Calculated minimum direct gap and electron affinity for films with (010) faces

Here are 15 films with (010) faces. For each one we give the minimum direct gap and electron affinity, calculated with PBEsol in GPAW 26.7.0.

```
crystal	crystal structure	film	minimum direct gap (eV)	electron affinity (eV)
Al3InAs4(010)	Cm	10.2 Å	1.1	4.494
In4SbAsP2(010)	Cm	8.6 Å	1.0	3.962
Ga2Se3(010)	Cc	5.8 Å	1.6	4.153
GeSe2(010)	Fdd2	15.7 Å	1.3	4.508
SiGe(010)	Imm2	12.9 Å, H-capped	0.6	3.946
Na2Zn2S3(010)	P2_1/c	10.6 Å	2.3	2.660
Pb2O3(010)	Cmcm	22.2 Å	1.2	4.198
ZnBi(010)	Pbca	7.9 Å	0.5	4.157
Na3AlGeSe(010)	Ima2	6.9 Å	0.8	2.115
SrCl2(010)	Pnnm	16.6 Å	5.0	2.588
Ag2S(010)	Cmcm	6.9 Å	1.5	4.235
ZrHfO4(010)	Pmmn	5.4 Å	2.5	2.197
RbYCdAs2(010)	Cmc2_1	15.0 Å	0.4	3.110
ZnSb(010)	Pbca	11.5 Å	0.7	4.060
Si2Ge(010)	Imma	5.8 Å, H-capped	1.3	3.247
```

The electron affinity spans a range from 2.115 eV for Na3AlGeSe(010) to 4.508 eV for GeSe2(010). Sort the crystals by the minimum direct gap, and the electron affinity shows no clear pattern.